# Crystals of space group P6_3mc: minimum direct gap and mean nearest-neighbour distance

Below are minimum direct gap and mean nearest-neighbour distance of 10 crystals of space group P6_3mc, calculated with vdW-DF-cx using SIESTA 5.4.2. Mean atomic masses are from the formulas, not from the runs.

```
crystal  mean atomic mass (u)  minimum direct gap (eV)  mean nearest-neighbour distance (Å)
MgS                      28.2                     3.43                                 2.48
ZnS                      48.7                     2.38                                 2.33
HfSiC2                   57.6                     1.04                                 1.98
ZrSeS                    67.4                     1.14                                 2.60
CdS                      72.2                     1.23                                 2.52
GaInSe2                  85.6                     0.34                                 2.59
BiSCl                    92.2                     1.56                                 2.82
BiSeCl                  107.8                     1.25                                 2.90
BiTeCl                  124.0                     1.16                                 3.01
WTeSe                   130.1                     1.32                                 2.63
```

- The largest mean nearest-neighbour distance belongs to BiTeCl (3.01 Å) and the smallest to HfSiC2 (1.98 Å).
- Crystals with a higher mean atomic mass mostly have a larger mean nearest-neighbour distance too.
- An exception: HfSiC2 has a higher mean atomic mass than MgS (57.6 u, 28.2 u), and still its mean nearest-neighbour distance is smaller (1.98 Å, 2.48 Å).
- The mean nearest-neighbour distance grows steadily down the group: BiSCl 2.82 Å, BiSeCl 2.90 Å, BiTeCl 3.01 Å.